Using UPET at the PET-MAD-S 1.6+D3(BJ) level, we calculated the Young's modulus and maximum zone-centre phonon frequency without LO shift of 9 crystals that contain selenium. The results are tabulated below.

| crystal | structure | Young's modulus (GPa) | max. phonon at Γ, no LO shift (cm⁻¹) |
|---|---|---|---|
| Al2Cu2SeS3 | C2 | 84.66 | 435.2 |
| Mo2TeSe2S | P2_1/m | 61.06 | 388.1 |
| TiSn4Se2S8 | P3m1 | 56.23 | 368.4 |
| Sn3Se2S4 | C2/m | 51.04 | 330.6 |
| Bi6Te3Se4S2 | P-1 | 45.71 | 223.6 |
| Zn4Te3Se | R3m | 65.40 | 222.8 |
| BiAsTe2Se | R3m | 47.91 | 203.1 |
| BiSb3Te2Se4 | Cm | 47.69 | 201.2 |
| Bi2Sb4Te7Se2 | Cm | 40.79 | 180.6 |

The Young's modulus ranges from 40.79 GPa for Bi2Sb4Te7Se2 to 84.66 GPa for Al2Cu2SeS3. As a rule, though not in every case, the Young's modulus is higher where the maximum zone-centre phonon frequency without LO shift is higher. Compare TiSn4Se2S8 with Zn4Te3Se: the former has the higher maximum zone-centre phonon frequency without LO shift, at 368.4 cm⁻¹ against 222.8 cm⁻¹, but its Young's modulus of 56.23 GPa is lower than the 65.40 GPa of Zn4Te3Se. Another such case is Bi6Te3Se4S2. Its maximum zone-centre phonon frequency without LO shift is higher than that of BiAsTe2Se (223.6 cm⁻¹ and 203.1 cm⁻¹ respectively), yet its Young's modulus is lower (45.71 GPa as opposed to 47.91 GPa). The 4 crystals that contain bismuth have a mean Young's modulus of 45.52 GPa, compared with 63.68 GPa for the rest. Although the maximum zone-centre phonon frequency without LO shift of Bi6Te3Se4S2 (223.6 cm⁻¹) is close to that of Zn4Te3Se (222.8 cm⁻¹), their Young's modulus differs markedly: 45.71 GPa against 65.40 GPa.